**Point defects in crystals that contain iron and their calculated defect formation energy and density of states near the Fermi level**

This table reports calculated defect formation energy and density of states near the Fermi level for 17 point defects in crystals that contain iron. The calculations used PBE in GPAW 26.7.0.

| crystal | crystal structure | defect | defect formation energy (eV) | DOS within 0.4 eV of the Fermi level (states/eV per atom) |
|---|---|---|---|---|
| Fe2Co21B6 | Fm-3m | B interstitial, cell of 30 atoms | -0.1 | 0.950 |
| Fe2Co3Pt3 | P-4m2 | Fe-on-Co antisite (next to 4 Co, 4 Fe and 4 Pt), cell of 32 atoms | 0.0 | 0.907 |
| FePd | P4/mmm | Pd-on-Fe antisite, +1.2% biaxial strain in the (001) plane, cell of 32 atoms | 0.0 | 0.830 |
| CaFe2AsP | I4mm | Fe vacancy, cell of 24 atoms | 0.7 | 0.647 |
| Fe3N | P6_322 | Fe vacancy, cell of 23 atoms | 1.1 | 0.872 |
| TiFeB2 | Pmn2_1 | Fe-on-Ti antisite, cell of 32 atoms | 1.4 | 0.570 |
| MnAlFe2 | Heusler | Mn-on-Al antisite, cell of 32 atoms | 1.5 | 0.968 |
| FeCoNi | P3m1 | Fe vacancy, +1.5% biaxial strain in the (0001) plane, cell of 26 atoms | 1.5 | 1.208 |
| Al3FeCo4 | Im-3m | Co-on-Al antisite, cell of 32 atoms | 1.6 | 0.575 |
| AlFe | CsCl type | Al vacancy, cell of 31 atoms | 1.7 | 0.912 |
| Mg3FeB8 | Cmmm | Mg vacancy (site 2 of 2), cell of 23 atoms | 2.0 | 0.341 |
| FeNiSi4 | R-3m | Si-on-Ni antisite, cell of 24 atoms | 2.3 | 0.368 |
| La2FeRuSi2 | P-4m2 | Fe-on-La antisite, cell of 24 atoms | 2.5 | 0.778 |
| Ga2FeSe4 | P-42m | Se vacancy, cell of 27 atoms | 2.6 | 0.359 |
| Fe4O3F5 | Amm2 | O vacancy (site 2 of 3), cell of 23 atoms | 3.3 | 0.469 |
| TiFe | CsCl type | Ti vacancy, cell of 31 atoms | 3.9 | 0.520 |
| Ba2TaFeO6 | P4/mmm | Ba vacancy, cell of 29 atoms | 6.2 | 0.146 |

For the majority of entries, a higher defect formation energy is accompanied by a lower density of states near the Fermi level. The Mn-on-Al antisite in MnAlFe2 and the Pd-on-Fe antisite in FePd depart from this tendency. The Mn-on-Al antisite in MnAlFe2 has the higher defect formation energy (1.5 eV against 0.0 eV), yet its density of states near the Fermi level (0.968 states/eV per atom) is higher than that of the Pd-on-Fe antisite in FePd (0.830 states/eV per atom). A similar departure occurs for the Al vacancy in AlFe and the Fe vacancy in CaFe2AsP. Although the Al vacancy in AlFe has the higher defect formation energy (1.7 eV, compared with 0.7 eV for the Fe vacancy in CaFe2AsP), the density of states near the Fermi level of the Al vacancy in AlFe is higher, at 0.912 states/eV per atom against 0.647 states/eV per atom.